Formation energy, volume per atom and maximum atomic spin moment of crystals of space group Pmm2 that contain nickel: calculated values

I ran PBEsol calculations in VASP for 11 crystals of space group Pmm2 that contain nickel, and the table gives their formation energy, volume per atom and maximum atomic spin moment.

| crystal | formation energy (eV/atom) | volume per atom (Å³) | max. spin moment of an atom (μB) |
|---|---|---|---|
| MnFe3CoNi3 | 0.072 | 11.0 | 2.935 |
| Al6Co2NiCuPt2 | -0.672 | 12.7 | 0.598 |
| TiTaAl3Co6Ni | -0.336 | 12.0 | 1.373 |
| Co2NiCuPt2 | -0.047 | 12.3 | 1.825 |
| MnCoNi5Os | 0.051 | 11.1 | 3.313 |
| Mn2CoNi4Pt | -0.102 | 11.3 | 3.092 |
| Mn2Ni3Pd2Pt | -0.151 | 12.6 | 3.546 |
| MnCoNi6 | -0.023 | 10.6 | 3.028 |
| Fe2CoNi4Pt | -0.100 | 11.3 | 2.876 |
| Fe2CoNi3Pt2 | -0.129 | 11.9 | 2.939 |
| Fe2Ni4PdPt | -0.091 | 11.9 | 3.000 |

Crystals with a larger volume per atom mostly have a lower formation energy. Co2NiCuPt2 does not follow this: its volume per atom is larger than that of Mn2CoNi4Pt (12.3 Å³ against 11.3 Å³), yet its formation energy is higher (-0.047 eV/atom against -0.102 eV/atom).